**Silicon-doped crystals that contain oxygen, calculated change in volume per atom, distance to the site's neighbours and substitution energy**

The table lists change in volume per atom, distance to the site's neighbours and substitution energy for 10 silicon-doped crystals that contain oxygen, calculated with MACE-MPA-0 in MACE 0.3.16.

| crystal | crystal structure | defect | change in volume (%) | mean distance to neighbours (Å) | substitution energy (eV) |
|---|---|---|---|---|---|
| Ga3InO6 | R3 | Si-doped, cell of 40 atoms | -2.3 | 1.86 | -1.9 |
| ScGaIn2O6 | R3 | Si-doped, cell of 40 atoms | -1.4 | 1.86 | -1.6 |
| Ga4InCu3O8 | Pmm2 | Si-doped, cell of 32 atoms | -1.7 | 1.85 | -1.4 |
| ScAl2GaO6 | R3 | Si-doped, cell of 40 atoms | -1.5 | 1.87 | -1.3 |
| AlAgO2 | P6_3/mmc | Si-doped, cell of 32 atoms | -0.6 | 1.85 | 1.1 |
| Al2O3 | R3m | Si-doped, cell of 35 atoms | -0.7 | 1.74 | 2.2 |
| MgAlInO4 | R3m | Si-doped, cell of 28 atoms | 0.7 | 1.78 | 2.2 |
| ZrHf3O8 | Pmm2 | Si-doped, cell of 24 atoms | -2.0 | 1.69 | 3.0 |
| La2O3 | P-3m1 | Si-doped, cell of 30 atoms | 4.6 | 2.93 | 7.6 |
| ZrO2 | P2_1/c | Si-doped, cell of 24 atoms | 1.6 | 2.28 | 8.6 |

Crystals with a higher substitution energy mostly have a larger change in volume per atom. Si-doped ZrHf3O8 is an exception: its substitution energy is higher than that of Si-doped ScGaIn2O6 (3.0 eV against -1.6 eV), yet its change in volume per atom is smaller (-2.0 % against -1.4 %). The substitution energy ranges from -1.9 eV for Si-doped Ga3InO6 to 8.6 eV for Si-doped ZrO2. Only neutral defects are considered, and atoms are exchanged with the pure elements.